Using UPET with PET-MAD-S 1.6, the density, minimum optical phonon frequency and mean nearest-neighbour distance were calculated for each of 9 crystals of space group Imm2, and the table records the results.

```
crystal     density (g/cm³)  min. optical phonon at Γ (cm⁻¹)  mean nearest-neighbour distance (Å)
Cs2NF                  4.61                          -178.76                               2.8891
HfTaW2Mo2             14.60                           123.43                               2.7823
SrCaSn2Se6             5.01                           -65.46                               2.7579
AlIn2As2P              4.74                            55.85                               2.5207
Be4CdSe4S              4.43                            65.63                               2.2526
In5AsN4                6.68                            61.75                               2.2113
Cu2SiSeS2              4.45                            69.90                               2.2081
Al3P2N                 2.63                           169.00                               2.0721
NaNO2                  2.20                           127.80                               1.5522
```

When the crystals were compared by minimum optical phonon frequency and by mean nearest-neighbour distance, a higher minimum optical phonon frequency was mostly matched by a smaller mean nearest-neighbour distance. Comparing HfTaW2Mo2 with In5AsN4 gave a counterexample. The minimum optical phonon frequency of HfTaW2Mo2, 123.43 cm⁻¹, was higher than that of In5AsN4, 61.75 cm⁻¹, whereas its mean nearest-neighbour distance, 2.7823 Å, was larger than the 2.2113 Å found for In5AsN4. The highest minimum optical phonon frequency in the table belonged to Al3P2N, at 169.00 cm⁻¹, while Cs2NF had the lowest minimum optical phonon frequency, at -178.76 cm⁻¹. The negative entries in the table were imaginary frequencies written as negative numbers. They showed that the structure was not stable in this form.